Calculated maximum gap near the Fermi level, maximum shift of a host atom and defect formation energy for point defects in crystals that contain germanium

Calculations with PBEsol in Quantum ESPRESSO supplied the maximum gap near the Fermi level, maximum shift of a host atom and defect formation energy shown for the 13 point defects in crystals that contain germanium in this table.

<table>
<tr><th>crystal</th><th>crystal structure</th><th>defect</th><th>max. gap near the Fermi level (eV)</th><th>max. shift of a host atom (Å)</th><th>defect formation energy (eV)</th></tr>
<tr><td>Si3Ge4</td><td>R3m</td><td>Ge-on-Si antisite (site 6 of 6), cell of 42 atoms</td><td>0.433</td><td>0.046</td><td>0.01</td></tr>
<tr><td>Si3Ge3N8</td><td>P-6</td><td>Ge interstitial, cell of 29 atoms</td><td>2.632</td><td>0.079</td><td>4.90</td></tr>
<tr><td>Mg2SiGeO6</td><td>R3</td><td>Si-on-Mg antisite (site 2 of 2), cell of 40 atoms</td><td>3.010</td><td>0.110</td><td>5.67</td></tr>
<tr><td>Ge2SiN4</td><td>I-42d</td><td>Si vacancy, cell of 27 atoms</td><td>1.706</td><td>0.130</td><td>10.76</td></tr>
<tr><td>Si2GeO6</td><td>C2</td><td>Si-on-Ge antisite, cell of 36 atoms</td><td>4.841</td><td>0.142</td><td>−3.63</td></tr>
<tr><td>GeSn3O8</td><td>Pmmm</td><td>Sn vacancy (site 1 of 3), cell of 23 atoms</td><td>1.078</td><td>0.155</td><td>11.69</td></tr>
<tr><td>Si5GeN8</td><td>Pm</td><td>N vacancy (site 2 of 8), cell of 27 atoms</td><td>1.639</td><td>0.218</td><td>5.27</td></tr>
<tr><td>Si3GeO8</td><td>C2</td><td>Li interstitial, cell of 25 atoms</td><td>4.000</td><td>0.220</td><td>−0.07</td></tr>
<tr><td>Al2Ga2GeO8</td><td>Cm</td><td>Ga vacancy (4-fold site), cell of 25 atoms</td><td>2.860</td><td>0.250</td><td>9.53</td></tr>
<tr><td>Ge3N4</td><td>Fd-3m</td><td>Li interstitial, cell of 29 atoms</td><td>1.821</td><td>0.257</td><td>2.35</td></tr>
<tr><td>PbGeO3</td><td>cubic perovskite</td><td>Ge vacancy, cell of 39 atoms</td><td>1.580</td><td>0.457</td><td>5.84</td></tr>
<tr><td>Ge6Te3SeS2</td><td>P1</td><td>Ge vacancy (site 5 of 6), cell of 23 atoms</td><td>0.486</td><td>0.461</td><td>0.65</td></tr>
<tr><td>ZrTi2GeO8</td><td>Pm</td><td>O vacancy (site 4 of 8), cell of 23 atoms</td><td>2.070</td><td>1.214</td><td>3.82</td></tr>
</table>

The defect formation energy ranges from −3.63 eV for the Si-on-Ge antisite in Si2GeO6 to 11.69 eV for the Sn vacancy in GeSn3O8. Plotted against each other, the maximum gap near the Fermi level and the defect formation energy of these crystals scatter without a clear trend.